For 12 crystals that contain oxygen we have calculated the minimum direct gaps with PBE, using CP2K 2026.2, and the results are collected in the following table. The geometry of each crystal comes from an earlier relaxation with PBEsol, which is a different method from the one used here. Unlike the other columns, the mean atomic mass is not calculated but follows from the formula alone.

| crystal | structure | mean atomic mass (u) | minimum direct gap (eV) |
|---|---|---|---|
| NbBO4 | I4_1/amd | 27.95 | 2.7 |
| ZrSiO4 | Cmmm | 30.55 | 1.5 |
| ZrSiO4 | P321 | 30.55 | 4.6 |
| HfSi3O8 | Fmm2 | 32.56 | 4.9 |
| ZrSi3Sn2O12 | P1 | 33.60 | 2.6 |
| Ti4TeO7 | Pmm2 | 35.92 | 0.3 |
| Ca2SnO4 | Pbam | 37.55 | 2.9 |
| Sr2Zr7O16 | R-3 | 42.79 | 4.3 |
| KLaZr2O6 | P4/mmm | 45.64 | 3.2 |
| LuNbO4 | Cmmm | 55.31 | 2.4 |
| YTaO4 | I-4m2 | 55.64 | 3.2 |
| WO3 | P4/ncc | 57.96 | 1.0 |

Between the mean atomic mass and the minimum direct gap no clear relation can be seen in this table. The minimum direct gap spans a range from 0.3 eV for Ti4TeO7 up to 4.9 eV for HfSi3O8.